Minimum direct gaps of crystals that contain magnesium: calculated values

This table holds calculated minimum direct gaps for 8 crystals that contain magnesium. The calculations used optB88-vdW and were run in VASP. Before these calculations, I relaxed the crystal structures with r2SCAN. I did not calculate the mean atomic mass. It comes directly from the chemical formula.

| crystal | structure | mean atomic mass (u) | minimum direct gap (eV) |
|---|---|---|---|
| Mg2CdSe2S | Cmc2_1 | 59 | 2.087 |
| Mg2CdWSe6 | Imm2 | 82 | 0.325 |
| Mg2Cd2TeS3 | R3m | 62 | 0.255 |
| MgZn2Te3 | Cmc2_1 | 90 | 1.431 |
| Ca3MgO4 | Cmmm | 26 | 3.994 |
| Mg4Zn3O7 | R-3m | 29 | 2.151 |
| Mg2CdWO6 | Imm2 | 44 | 1.771 |
| MgZn2O3 | Cmc2_1 | 34 | 1.526 |

The largest minimum direct gap in the table belongs to Ca3MgO4 (3.994 eV), the smallest to Mg2Cd2TeS3 (0.255 eV). Crystals with a higher mean atomic mass mostly have a smaller minimum direct gap. Against this trend, Mg2CdSe2S has a minimum direct gap of 2.087 eV, which is larger than the 1.526 eV of MgZn2O3, although its mean atomic mass of 59 u is higher than the 34 u of MgZn2O3. Averaged over the 4 crystals that contain oxygen, the minimum direct gap is 2.361 eV. For the rest it is 1.024 eV.